**Crystals of space group Amm2: density and mean nearest-neighbour distance**

The following table gives density and mean nearest-neighbour distance for 10 crystals of space group Amm2. Each value is a calculated one. The method is PBEsol, and the program is VASP.

| crystal | density (g/cm³) | mean nearest-neighbour distance (Å) |
|---|---|---|
| In3Ag7Au2 | 11.4 | 2.868 |
| CoRh | 11.1 | 2.535 |
| Ni2Pd4Sn3 | 10.5 | 2.597 |
| Ni2PtRu3Si3 | 10.4 | 2.316 |
| Sc2ZrHf5N2 | 10.2 | 2.352 |
| CoNi2B3 | 7.5 | 1.930 |
| ZnCdSn4O10 | 6.2 | 2.036 |
| Zn4AlGa7 | 6.1 | 2.576 |
| Ca3LaTaAl3O12 | 5.4 | 2.002 |
| ScVNi3N5 | 4.1 | 1.780 |

- The smallest mean nearest-neighbour distance belongs to ScVNi3N5 (1.780 Å). The largest belongs to In3Ag7Au2 (2.868 Å).
- Crystals with a higher density mostly have a larger mean nearest-neighbour distance as well.
- Ni2PtRu3Si3 and Zn4AlGa7 go against this trend. Ni2PtRu3Si3 has the higher density of the two, 10.4 g/cm³ against 6.1 g/cm³. Yet its mean nearest-neighbour distance is smaller: 2.316 Å against 2.576 Å.
- ZnCdSn4O10 and Zn4AlGa7 have nearly the same density, 6.2 g/cm³ and 6.1 g/cm³. Their mean nearest-neighbour distance differs clearly: 2.036 Å against 2.576 Å.